# Computed effective hole mass and band gap across crystals that contain oxygen

The table below lists the effective hole mass and band gap of 8 crystals that contain oxygen, calculated with PBEsol in VASP 6.6.1. Before these calculations, all structures were relaxed using LDA.

```
crystal        structure  hole mass (mₑ)  band gap (eV)
Al2O3               C2/m            3.84          4.696
LuTaO4                Pc            2.51          3.662
Mg2GeSnO6             R3            1.86          3.471
ZrHfIn4Si2O14         Cm            2.58          2.923
Ge3SnO8             C2/m            1.28          1.542
ScInCdO4             R3m            1.97          1.322
NbInPb2O6         P4/mmm            0.65          0.737
InPb2SbO6         P4/mmm            0.64          0.702
```

As a general tendency, a larger band gap goes with a larger effective hole mass in this table. Compare LuTaO4 with ZrHfIn4Si2O14. The band gap of LuTaO4 is larger (3.662 eV against 2.923 eV), yet its effective hole mass (2.51 mₑ) is smaller than that of ZrHfIn4Si2O14 (2.58 mₑ). Mean effective hole mass: 1.46 mₑ for the 4 crystals that contain indium, 2.37 mₑ for all others. The largest effective hole mass in the table belongs to Al2O3 (3.84 mₑ), the smallest to InPb2SbO6 (0.64 mₑ).